Calculated density and mean nearest-neighbour distance for 9 crystals of space group P3m1 are given in the table. The calculations used PBE+D3(BJ) as implemented in the unnamed plane-wave code. Note that the mean atomic mass column comes from the chemical formula, not from the calculations.

```
crystal	mean atomic mass (u)	density (g/cm³)	mean nearest-neighbour distance (Å)
Li2Ga2Se3S	53	4.503	2.44
HfSnS4	71	5.272	2.56
Al2SeS	41	2.981	2.38
Ge3PbC4	59	6.103	1.97
MgCd5S6	65	4.379	2.51
Al2In2Se3S	69	4.441	2.52
HfWSe2S2	97	7.878	2.52
Sb2PI	100	6.060	2.88
Ga4Te3S	87	5.178	2.52
```

Of the crystals listed, Sb2PI has the largest mean nearest-neighbour distance, at 2.88 Å, while Ge3PbC4 has the smallest, at 1.97 Å. The mean nearest-neighbour distance and the mean atomic mass broadly rise together. Crystals with a larger mean nearest-neighbour distance mostly also have a higher mean atomic mass. Compare HfSnS4 with HfWSe2S2. The mean nearest-neighbour distance is 2.56 Å for HfSnS4 and 2.52 Å for HfWSe2S2, so it is larger for HfSnS4, yet the mean atomic mass of HfSnS4, 71 u, is lower than the 97 u of HfWSe2S2. MgCd5S6 and HfWSe2S2 are practically equal in mean nearest-neighbour distance (2.51 Å, 2.52 Å) yet differ clearly in mean atomic mass (65 u, 97 u).